The table lists formation energy, band gap and mean nearest-neighbour distance for 11 crystals that contain oxygen. All values are calculated with PBE in CP2K. PBE tends to give band gaps below the measured values. Whether each of these crystals can be made is not shown by such calculations, and some are known only on paper.

| crystal | structure | formation energy (eV/atom) | band gap (eV) | mean nearest-neighbour distance (Å) |
|---|---|---|---|---|
| CaMgTi2O6 | Imm2 | -2.97 | 2.335 | 1.9853 |
| Ti2O3 | R-3c | -2.90 | 0.000 | 2.0208 |
| ZrHfNb2O8 | P422 | -2.88 | 0.000 | 2.0250 |
| NaTaO3 | R3c | -2.74 | 2.675 | 2.0575 |
| Sc2AlRuO6 | R3 | -2.63 | 0.000 | 1.9744 |
| La4P2O3 | P-6m2 | -2.31 | 0.000 | 2.5874 |
| SiPbB2O6 | R-3 | -2.16 | 4.385 | 1.5529 |
| YAuO2 | P3m1 | -1.64 | 0.000 | 2.3253 |
| W2SeO9 | Cmmm | -1.39 | 0.000 | 1.8904 |
| InBiO3 | R32 | -1.18 | 1.681 | 2.2639 |
| HgGeO3 | R-3c | -0.86 | 0.000 | 2.0355 |

The largest mean nearest-neighbour distance belongs to La4P2O3 at 2.5874 Å, the smallest mean nearest-neighbour distance to SiPbB2O6 at 1.5529 Å. Between mean nearest-neighbour distance and band gap there is no clear trend in these data.